## Calculated minimum direct gaps of crystals of space group I4_1/amd

The table lists the minimum direct gaps of 14 crystals of space group I4_1/amd, as calculated with r2SCAN+rVV10 in VASP. The crystal structures were relaxed beforehand with r2SCAN. Unlike the other values, the mean atomic mass follows from the chemical formula.

| crystal | mean atomic mass (u) | minimum direct gap (eV) |
|---|---|---|
| SiO2 | 20 | 7.908 |
| ZrSiO4 | 31 | 5.456 |
| HfO2 | 70 | 5.299 |
| LiLuO2 | 53 | 4.656 |
| LiGaO2 | 27 | 4.498 |
| LaVO4 | 42 | 3.385 |
| LiInO2 | 38 | 3.176 |
| TiO2 | 27 | 2.873 |
| BiVO4 | 54 | 2.843 |
| ScInN2 | 47 | 2.136 |
| YInN2 | 58 | 1.784 |
| SrAg2O2 | 67 | 1.762 |
| LuInN2 | 79 | 1.534 |
| Ag2PbO2 | 91 | 1.511 |

Crystals with a higher mean atomic mass tend to have a smaller minimum direct gap. This tendency is not followed by HfO2 and TiO2. Although HfO2 has the higher mean atomic mass (70 u against 27 u), its minimum direct gap is larger (5.299 eV against 2.873 eV).

LiLuO2 and LiInO2 also depart from the tendency. Although a higher mean atomic mass is found for LiLuO2 (53 u against 38 u), its minimum direct gap is larger, with 4.656 eV against 3.176 eV for LiInO2. Among the crystals listed, SiO2 has the largest minimum direct gap, at 7.908 eV, and Ag2PbO2 the smallest, at 1.511 eV. The 11 crystals that contain oxygen have a mean minimum direct gap of 3.942 eV, the others one of 1.818 eV.